### Computed maximum zone-centre phonon frequency without LO shift, band gap, density and minimum optical phonon frequency across crystals of space group I4/mmm that contain oxygen

For 9 crystals of space group I4/mmm that contain oxygen, I calculated maximum zone-centre phonon frequency without LO shift, band gap, density and minimum optical phonon frequency with WC in SIESTA, and the table collects them.

| crystal | max. phonon at Γ, no LO shift (cm⁻¹) | band gap (eV) | density (g/cm³) | min. optical phonon at Γ (cm⁻¹) |
|---|---|---|---|---|
| Ti2N2O | 779 | 0.551 | 3.3 | 194.21 |
| Y2AuO4 | 724 | 0.000 | 7.8 | -160.61 |
| Bi2SeO2 | 444 | 0.358 | 9.3 | 52.83 |
| Cd2SiO4 | 818 | 0.571 | 7.1 | 101.21 |
| SiPb2O4 | 640 | 1.408 | 9.4 | 62.99 |
| Zr2N2O | 763 | 1.497 | 4.3 | 157.11 |
| Ca2SiO4 | 756 | 4.331 | 3.9 | 204.39 |
| Sr2SiO4 | 622 | 4.229 | 5.3 | 150.96 |
| Bi2SO2 | 468 | 0.702 | 9.0 | 61.54 |

The highest density in the table belongs to SiPb2O4 at 9.4 g/cm³, and the lowest to Ti2N2O at 3.3 g/cm³. By and large, the density is lower for crystals whose minimum optical phonon frequency is higher. SiPb2O4 goes against this: its minimum optical phonon frequency is higher than that of Y2AuO4 (62.99 cm⁻¹ against -160.61 cm⁻¹), yet its density is higher, 9.4 g/cm³ against 7.8 g/cm³. If you see a negative value among the phonon frequencies, it stands for an imaginary frequency. So the structure in this form is not stable.